### Crystals of space group I4mm that contain nitrogen: band gaps

FLEUR was used to calculate band gaps at the PBEsol level for 13 crystals of space group I4mm that contain nitrogen, and the table reports the values obtained. The column for mean atomic mass is derived from the composition alone.

| crystal | band gap (eV) | mean atomic mass (u) |
|---|---|---|
| Zr2NbCN2 | 0.000 | 53 |
| HfTi2N2O | 0.000 | 53 |
| YScGaN3 | 0.615 | 41 |
| YScAlN3 | 0.279 | 34 |
| Hf2NbCN2 | 0.000 | 82 |
| YAlInN3 | 0.997 | 45 |
| HfTiVN3 | 0.000 | 53 |
| ZrHfTiN3 | 0.000 | 60 |
| Sc3GaInN5 | 0.387 | 39 |
| ScAlInN3 | 0.746 | 38 |
| ZrTiMoN3 | 0.000 | 46 |
| YScInN3 | 0.570 | 48 |
| Y2Sc2InN5 | 0.222 | 45 |

Along YScAlN3 0.279 eV, YScGaN3 0.615 eV, YScInN3 0.570 eV, where only one element changes within one group, the band gap rises at some steps and falls at others. Crystals with a larger band gap mostly have a lower mean atomic mass. Compare YAlInN3 (band gap 0.997 eV, mean atomic mass 45 u) with YScAlN3 (band gap 0.279 eV, mean atomic mass 34 u). Here the crystal with the larger band gap has the higher mean atomic mass. YScInN3 and Y2Sc2InN5 also run counter to the tendency. Of the two, YScInN3 has the larger band gap (0.570 eV versus 0.222 eV), while its mean atomic mass is higher (48 u versus 45 u).